Calculated change in volume per atom and distance to the site's neighbours for a set of point defects in crystals that contain niobium

For 19 point defects in crystals that contain niobium, the change in volume per atom and distance to the site's neighbours were computed with PET-OMat-S in UPET 0.3.1. The table shows them.

```
crystal,crystal structure,defect,change in volume (%),mean distance to neighbours (Å)
Nb2SnC,P6_3/mmc,12.5% Sb,0.0,3.1150
Nb4AlC3,P6_3/mmc,16.7% Ga,-0.1,3.0220
Ti4Nb3Al9,P4/mmm,"V-doped, cell of 32 atoms",-0.6,2.8126
Nb2AsP,Imm2,11.1% Ge,0.1,2.6433
TaNbAs2,Imm2,"20% Ti, +0.5% biaxial strain in the (001) plane",-0.1,2.6061
Nb2AlMo2C3,P6_3/mmc,16.7% P,4.3,2.5730
TaNb2P3,P-6m2,"Mn-doped, cell of 24 atoms",-1.5,2.4956
NbN,NiAs type,12.5% P,6.2,2.3842
ZrNb5CN5,P3m1,20% O,0.6,2.3224
HfNbN2,P-6m2,"Zr-doped, cell of 36 atoms",0.2,2.2789
TiNbN2,Pmm2,6.25% C,0.4,2.2153
Nb3VN4,P-6m2,6.25% C,0.2,2.2105
NbVN2,P-6m2,25% Ta,-0.2,2.2027
TiNbMo2N4,P2/m,25% W,0.1,2.1691
NbSiC2,R3m,"Al-doped, cell of 28 atoms",1.2,2.0695
TaNbO5,Pm,"W-doped, cell of 28 atoms",0.1,2.0026
LaNbO4,I4_1/a,12.5% Hf,0.1,1.9845
LiNbF6,R-3,"Mo-doped, cell of 32 atoms",-0.3,1.9130
NbBiO4,Pnna,"N-doped, cell of 48 atoms",0.2,1.8590
```

Across these crystals, the change in volume per atom says little about the distance to the site's neighbours. For the 3 crystals that contain aluminium, the distance to the site's neighbours averages 2.8025 Å. The remaining crystals average 2.2795 Å. Nb2SnC with 12.5% Sb has the largest distance to the site's neighbours in the table (3.1150 Å). The smallest distance to the site's neighbours belongs to N-doped NbBiO4 (1.8590 Å).